## Survey of mean nearest-neighbour distance, electron affinity, band gap and surface energy in films that contain aluminium

Each row gives the calculated mean nearest-neighbour distance, electron affinity, band gap and surface energy for one of 12 films that contain aluminium. The calculations used LDA, run in CP2K.

| crystal | crystal structure | film | mean nearest-neighbour distance (Å) | electron affinity (eV) | band gap (eV) | surface energy (J/m²) |
|---|---|---|---|---|---|---|
| Al2Ge2O7(001) | C2/c | 9.1 Å | 1.7220 | 4.5 | 3.7 | 1.45 |
| VAlO4(100) | I-4m2 | 3.7 Å | 1.7364 | 5.2 | 2.9 | 0.59 |
| AlGaO3(100) | C2/m | 11.8 Å | 1.7930 | 4.1 | 3.3 | 0.72 |
| Al2PN(11-20) | P3m1 | 3.5 Å | 1.8909 | 3.2 | 2.6 | 0.58 |
| AlN(10-10) | wurtzite | 8.1 Å | 1.8029 | 3.1 | 2.8 | 2.47 |
| GaAlN2(11-20) | P3m1 | 6.3 Å | 1.8256 | 3.8 | 2.3 | 2.28 |
| Al2In2BAs5(010) | Cm | 7.9 Å | 2.3083 | 4.4 | 0.9 | 0.70 |
| Al5SbAs2P2(010) | Imm2 | 4.0 Å | 2.3548 | 3.8 | 1.3 | 0.76 |
| Al3AsP2(100) | Pmn2_1 | 9.9 Å | 2.3422 | 4.8 | 0.9 | 1.04 |
| AlGa4Sb5(100) | Imm2 | 8.7 Å | 2.6139 | 4.1 | 0.6 | 0.67 |
| AlIn2SbP2(010) | Imm2 | 4.3 Å | 2.4467 | 3.8 | 0.9 | 0.62 |
| AlP(10-10) | wurtzite | 10.0 Å | 2.3034 | 4.1 | 1.8 | 0.98 |

Where the band gap is larger, the mean nearest-neighbour distance is mostly smaller. The trend does not hold for Al5SbAs2P2(010) against Al2In2BAs5(010). Although Al5SbAs2P2(010) has a larger band gap, 1.3 eV compared with 0.9 eV, its mean nearest-neighbour distance of 2.3548 Å is larger than the 2.3083 Å of Al2In2BAs5(010).